### Band gap and effective electron mass of crystals of space group Immm

In the table, 8 crystals of space group Immm are given with their band gap and effective electron mass, which were obtained from PBEsol calculations in GPAW.

| crystal | band gap (eV) | electron mass (mₑ) |
|---|---|---|
| HfTi2SiO8 | 1.895 | 1.13 |
| Zr2HfSiO8 | 2.501 | 0.82 |
| CaMg3H8 | 2.504 | 0.61 |
| K5Br2Cl3 | 4.582 | 0.41 |
| Rb5Br2Cl3 | 4.414 | 0.40 |
| ZnCd2F6 | 2.946 | 0.37 |
| Si2GeSnO8 | 2.408 | 0.30 |
| HfGeSn2O8 | 1.425 | 0.26 |

No clear relation between band gap and effective electron mass is seen in this table. For K5Br2Cl3, a band gap of 4.582 eV is calculated, which is the largest in the table. The smallest band gap is that of HfGeSn2O8, 1.425 eV. Averaged over the 4 crystals that contain oxygen, the band gap is 2.057 eV. For the remaining crystals, the average is 3.611 eV.